Crystals of space group P3m1: calculated volume per atom and density

We calculated the volume per atom and density of 8 crystals of space group P3m1 with r2SCAN as implemented in VASP, and the table that follows reports the values obtained.

| crystal | volume per atom (Å³) | density (g/cm³) |
|---|---|---|
| Co7Ir3 | 12.14 | 13.527 |
| AgAuSn2 | 23.06 | 9.761 |
| Co3Ni5Si2Ge2 | 10.94 | 8.493 |
| HfNbAlC | 15.43 | 8.349 |
| CoNiSeS | 13.82 | 6.867 |
| Zn2Hg2TeS3 | 24.84 | 6.316 |
| YSc3Al2N6 | 10.90 | 4.593 |
| Si2GeSn | 24.07 | 4.269 |

No evident connection between the density and the volume per atom can be read from the table. Throughout, density is taken as the mean atomic mass over the volume per atom. When mass is given in u and volume in Å³, a factor of 1.6605 converts this ratio to g/cm³.

Whether every one of these crystals can be made is not something these calculations reveal, and some of them exist only on paper.